Maximum lasting d-shell moment and maximum instantaneous d-shell moment of crystals of space group P6_3/mmc

For 13 crystals of space group P6_3/mmc, we calculated the maximum lasting d-shell moment and maximum instantaneous d-shell moment with PBEsol+DMFT, using w2dynamics. The results are collected in the table below. Prior to these calculations, the structures were relaxed with PBEsol. The calculations assume a paramagnet at 600 K. The mean atomic mass is given for reference and follows from the formula, not from the calculations.

| crystal | max. lasting moment of a d shell (μB) | max. instantaneous moment of a d shell (μB) | mean atomic mass (u) |
|---|---|---|---|
| Co2Si | 0.262 | 1.4 | 49 |
| HfNbN2 | 0.046 | 1.6 | 75 |
| Mn3Ir | 0.365 | 2.1 | 89 |
| Fe3Sn | 1.647 | 2.2 | 72 |
| Mn3Si | 1.157 | 2.2 | 48 |
| Mn3Ge | 1.563 | 2.4 | 59 |
| Mn3Sn | 2.043 | 2.7 | 71 |
| MnNiSi | 2.284 | 2.8 | 47 |
| CsVCl3 | 2.902 | 3.0 | 58 |
| MnNiGe | 2.783 | 3.1 | 62 |
| MnRuGe | 3.078 | 3.3 | 76 |
| MnNiSn | 3.233 | 3.4 | 77 |
| MnPtGe | 3.421 | 3.6 | 108 |

The maximum instantaneous d-shell moment and the maximum lasting d-shell moment broadly rise together: a larger maximum instantaneous d-shell moment usually goes with a larger maximum lasting d-shell moment. HfNbN2 runs against this trend. Its maximum instantaneous d-shell moment is larger than that of Co2Si (1.6 μB against 1.4 μB), yet its maximum lasting d-shell moment is smaller (0.046 μB against 0.262 μB). The 4 crystals that contain germanium have a mean maximum lasting d-shell moment of 2.711 μB, the others one of 1.549 μB. The maximum lasting d-shell moment ranges from 0.046 μB for HfNbN2 to 3.421 μB for MnPtGe. The maximum lasting d-shell moment rises steadily through the series MnNiSi 2.284 μB, MnNiGe 2.783 μB, MnNiSn 3.233 μB, in which one element moves down its group.